Calculated minimum direct gaps of crystals of space group R-3

Below are calculated values of minimum direct gaps for 9 crystals of space group R-3. The calculations used HSEsol in VASP 6.6.1. The crystal structures had been relaxed with PBEsol before these calculations. The column of mean atomic mass comes from the formula, not from the calculations.

```
crystal    mean atomic mass (u)  minimum direct gap (eV)
TiRuBi2O6                  66.3                      1.6
CdSnO3                     55.8                      2.7
La2SnPbO6                  70.0                      4.0
Y2SnPbO6                   60.0                      4.4
Sc2SnPbO6                  51.2                      4.5
C                          12.0                      6.1
BaZrB2O6                   34.6                      6.1
ScGaO3                     32.5                      6.3
Li8HfO6                    22.0                      7.4
```

The minimum direct gap is largest for Li8HfO6, with 7.4 eV. It is smallest for TiRuBi2O6, with 1.6 eV. Crystals with a larger minimum direct gap mostly have a lower mean atomic mass. The tendency has exceptions.

Compare ScGaO3 with C. The minimum direct gap of ScGaO3 is larger, at 6.3 eV versus 6.1 eV. Its mean atomic mass, at 32.5 u versus 12.0 u, is higher all the same. The 4 crystals that contain tin have a mean minimum direct gap of 3.9 eV. The others have a mean of 5.5 eV. Not every crystal here is known to be makeable. Some of them exist only as calculations.